**Calculated minimum direct gaps for crystals that contain gallium**

Calculations with G0W0@PBE in ABINIT supplied the minimum direct gaps for the 12 crystals that contain gallium listed here. All structures entered the calculations already relaxed, the relaxation having been done with PBE. The mean atomic mass in the table is not a result of the calculations. It follows directly from the chemical formula.

| crystal | mean atomic mass (u) | minimum direct gap (eV) |
|---|---|---|
| YAlGaN3 (P3m1) | 37.9 | 2.381 |
| GaInP2 (P3m1) | 61.6 | 1.030 |
| Al2GaSb3 (P3m1) | 81.5 | 0.822 |
| ScAlGaN3 (P3m1) | 30.6 | 3.206 |
| GaAlAs2 (P3m1) | 61.6 | 1.090 |
| YGaN2 (P-4m2) | 46.7 | 2.331 |
| Ga2AsP (P3m1) | 61.3 | 1.188 |
| ScGaInN3 (P3m1) | 45.3 | 1.358 |
| Al2GaN3 (P3m1) | 27.6 | 3.962 |
| GaIn2P3 (P3m1) | 65.4 | 0.956 |
| GaBPN (P3m1) | 31.4 | 1.334 |
| CaGaSiH (P3m1) | 34.7 | 1.871 |

A larger minimum direct gap usually goes along with a lower mean atomic mass, although the pattern is not strict. The trend fails for YGaN2 against GaBPN: YGaN2 leads in minimum direct gap (2.331 eV against 1.334 eV), but its mean atomic mass is higher (46.7 u against 31.4 u).